The elastic constant C44 and Debye temperature of 8 crystals of space group I-42m fill the table below. None of these numbers is measured. UPET computes them all with PET-MAD-S 1.6.

| crystal | C44 (GPa) | elastic Debye temperature (K) |
|---|---|---|
| Ag2HgSnSe4 | 15.77 | 141 |
| HfBeAg2S4 | 11.40 | 197 |
| BeAg2PbS4 | 25.99 | 225 |
| TaCu3S4 | 26.13 | 241 |
| Cu2AgSbS4 | 29.61 | 260 |
| BeAg2SnS4 | 27.92 | 270 |
| BeAg2GeS4 | 29.81 | 301 |
| ScAlIn2N4 | 100.35 | 490 |

Crystals with a higher Debye temperature mostly have a higher elastic constant C44 as well. The trend does not hold for HfBeAg2S4 and Ag2HgSnSe4. The Debye temperature of HfBeAg2S4 (197 K) exceeds that of Ag2HgSnSe4 (141 K), while the elastic constant C44 of HfBeAg2S4 (11.40 GPa) is lower than the 15.77 GPa of Ag2HgSnSe4.